The table lists elastic constant C13, elastic constant C11 and Young's modulus for 7 crystals of space group R-3m, all calculated with SevenNet-l3i5 in SevenNet.

<table>
<tr><th>crystal</th><th>C13 (GPa)</th><th>C11 (GPa)</th><th>Young's modulus (GPa)</th></tr>
<tr><td>Ti2Al3</td><td>62.9</td><td>83.44</td><td>34.7</td></tr>
<tr><td>Mg2Cu3Au</td><td>75.6</td><td>141.00</td><td>79.8</td></tr>
<tr><td>MnNiTe2</td><td>79.4</td><td>143.84</td><td>78.1</td></tr>
<tr><td>Sn2CO</td><td>81.2</td><td>176.24</td><td>43.3</td></tr>
<tr><td>Zr2Hf2C3N</td><td>140.9</td><td>419.14</td><td>347.0</td></tr>
<tr><td>TiNbAl2Ru4</td><td>152.6</td><td>291.74</td><td>168.6</td></tr>
<tr><td>Nb3N2</td><td>167.0</td><td>281.02</td><td>179.2</td></tr>
</table>

Zr2Hf2C3N has the highest Young's modulus, at 347.0 GPa. Ti2Al3 has the lowest, at 34.7 GPa. Where the elastic constant C11 is higher, the Young's modulus tends to be higher as well. Against the trend, Sn2CO has a Young's modulus of 43.3 GPa, lower than the 79.8 GPa of Mg2Cu3Au, even though its elastic constant C11 of 176.24 GPa is higher than the 141.00 GPa of Mg2Cu3Au.